This brief covers 7 crystals that contain tantalum. Their density of states near the Fermi level, mean nearest-neighbour distance and minimum optical phonon frequency were calculated with revPBE, run in SIESTA.

| crystal | structure | DOS within 0.2 eV of the Fermi level (states/eV per atom) | mean nearest-neighbour distance (Å) | min. optical phonon at Γ (cm⁻¹) |
|---|---|---|---|---|
| Ta2WN3 | P-62m | 0.505 | 2.07 | 143 |
| TaNb2C3 | R32 | 0.840 | 2.28 | 142 |
| Ta3AlC | Pm-3m | 1.343 | 2.33 | 128 |
| TaWO4 | Cmmm | 0.513 | 2.02 | 120 |
| TaZn2 | cubic Laves | 0.431 | 2.67 | 105 |
| Ta2NbP3 | P-6 | 0.414 | 2.45 | 34 |
| Ta2Nb | CdI2 type | 1.306 | 2.99 | −39 |

Where the minimum optical phonon frequency is higher, the mean nearest-neighbour distance is mostly smaller. TaNb2C3 and TaWO4 run against this: TaNb2C3 has the higher minimum optical phonon frequency (142 cm⁻¹ against 120 cm⁻¹), yet its mean nearest-neighbour distance is larger, 2.28 Å against 2.02 Å. Where a phonon frequency in the table is negative, it should be read as imaginary, and the structure is then not stable in this arrangement.